## Calculated density and formation energy of crystals of four elements

In SIESTA, with optB88-vdW, the density and formation energy were calculated for 16 crystals of four elements, and the table reports the results.

| crystal | structure | density (g/cm³) | formation energy (eV/atom) |
|---|---|---|---|
| KLaTi2O6 | Pmm2 | 5.07 | -3.57 |
| Sc2TiGeO6 | R3 | 4.22 | -3.18 |
| ScTi2CuO6 | I-42m | 4.67 | -2.92 |
| TiNbMo2O8 | Immm | 5.63 | -2.64 |
| Zn2CdCuO4 | Pm | 6.00 | -1.36 |
| NaLiAl2Se4 | C222_1 | 3.20 | -1.16 |
| KTa2AgS6 | Cmmm | 5.51 | -1.05 |
| ZrNbTe2S2 | P-6m2 | 5.67 | -0.95 |
| Ni2SCl2O | Pmm2 | 3.98 | -0.81 |
| NiPt3Si2Ge2 | Pm | 11.13 | -0.45 |
| Bi2TeSeS | Pm | 7.15 | -0.40 |
| Ti2TaSi4Ge2 | P2 | 6.46 | -0.36 |
| InCuNCl | R3m | 5.83 | -0.16 |
| Zr3Cu2Au2Pb2 | Amm2 | 11.18 | -0.13 |
| Ge2Sb4Te5Se3 | R3m | 6.00 | -0.04 |
| SiSnPb2Sb4 | I-4 | 7.28 | 0.16 |

Where the density is higher, the formation energy is usually higher too. Compare TiNbMo2O8 and Ni2SCl2O. Although the density of TiNbMo2O8 is higher (5.63 g/cm³ against 3.98 g/cm³), its formation energy (-2.64 eV/atom) is lower than the -0.81 eV/atom of Ni2SCl2O. At 0.16 eV/atom, the formation energy of SiSnPb2Sb4 is the highest in the set. That of KLaTi2O6, -3.57 eV/atom, is the lowest.